### Crystals of space group I4/mmm: density and mean nearest-neighbour distance

The following table gives calculated density and mean nearest-neighbour distance for 19 crystals of space group I4/mmm. The calculations used revTPSS and were carried out with VASP. Mean atomic masses are included for reference. They follow from the formula of each crystal.

```
crystal   density (g/cm³)  mean atomic mass (u)  mean nearest-neighbour distance (Å)
Na4AsI               2.55                  49.0                                3.165
ZrNb2N3              7.78                  53.2                                2.205
Sr2Bi                5.41                 128.1                                3.440
Ta2VC3              11.87                  74.8                                2.142
Ti3Pd2               7.57                  71.3                                2.650
WSi2                 9.96                  80.0                                2.600
NbAl3                4.60                  43.5                                2.741
Al2GaN3              5.24                  27.6                                2.033
Sc2GaN3              5.09                  33.6                                2.167
Zr2Au               10.14                 126.5                                2.963
LaOs2Si2            10.93                 115.1                                2.566
Sr2ZrO4              5.02                  47.2                                2.178
Pb3Te2Se             8.08                 159.3                                3.136
VMo4Si10             6.04                  47.7                                2.568
Co3NiSi8             5.10                  38.3                                2.297
YNi2Si2              5.99                  52.5                                2.429
SrPd2As2             7.66                  90.1                                2.696
AlCu3                7.57                  54.4                                2.549
YNi2Ge2              7.44                  70.3                                2.484
```

Within the table, the density is highest for Ta2VC3, at 11.87 g/cm³, and lowest for Na4AsI, at 2.55 g/cm³. Crystals with a higher mean atomic mass tend to have a higher density as well, although the relation is not strict.

The tendency does not hold for Sr2Bi and ZrNb2N3. Although the mean atomic mass of Sr2Bi is higher (128.1 u compared with 53.2 u), its density, 5.41 g/cm³, is lower than that of ZrNb2N3, 7.78 g/cm³. Density is the mean atomic mass divided by the volume per atom. For Sr2Bi the volume per atom is 39.313 Å³ and for ZrNb2N3 it is 11.345 Å³, and this larger volume makes Sr2Bi less dense than ZrNb2N3 despite its heavier atoms. Na4AsI and Al2GaN3 also do not follow the tendency. The mean atomic mass of Na4AsI is 49.0 u and that of Al2GaN3 is 27.6 u, so Na4AsI has the higher mean atomic mass. Its density, however, is 2.55 g/cm³, which is lower than the 5.24 g/cm³ of Al2GaN3. The atoms of Na4AsI take up more room than those of Al2GaN3 (31.907 Å³ against 8.745 Å³ per atom). This is the reason Na4AsI is the less dense of the two, even though its atoms are heavier. Although their mean atomic mass is almost equal, 128.1 u for Sr2Bi and 126.5 u for Zr2Au, the density differs markedly: 5.41 g/cm³ against 10.14 g/cm³.